Below are 11 crystals of four elements. For each one, the table shows the mean nearest-neighbour distance and maximum zone-centre phonon frequency without LO shift that come out of our SevenNet-0 calculations in SevenNet 0.13.0.

| crystal | mean nearest-neighbour distance (Å) | max. phonon at Γ, no LO shift (cm⁻¹) |
|---|---|---|
| BaRu2PbO6 (P4/mmm) | 2.1698 | 481.29 |
| La2LuYO6 (Pm) | 2.2575 | 519.70 |
| KYCu2O4 (Amm2) | 2.0086 | 620.59 |
| ZrHfNb2O8 (C222) | 2.0509 | 658.39 |
| ScAlCu2O4 (P2/m) | 1.8936 | 683.31 |
| NbInGe2O6 (Amm2) | 1.9412 | 724.20 |
| Ba2CaSn3O9 (P-3m1) | 2.2374 | 739.25 |
| K3Nb2SbO9 (P4/mmm) | 2.1905 | 773.40 |
| ZrSnPb2O6 (Fm-3m) | 2.2430 | 781.31 |
| LaTaSn2O6 (Fm-3m) | 2.2420 | 800.99 |
| Sr2TaBiO6 (Amm2) | 2.0809 | 803.19 |

Knowing the mean nearest-neighbour distance of a crystal here tells us little about its maximum zone-centre phonon frequency without LO shift. La2LuYO6 and ZrSnPb2O6 have almost the same mean nearest-neighbour distance, 2.2575 Å and 2.2430 Å, but their maximum zone-centre phonon frequency without LO shift differs clearly: 519.70 cm⁻¹ against 781.31 cm⁻¹.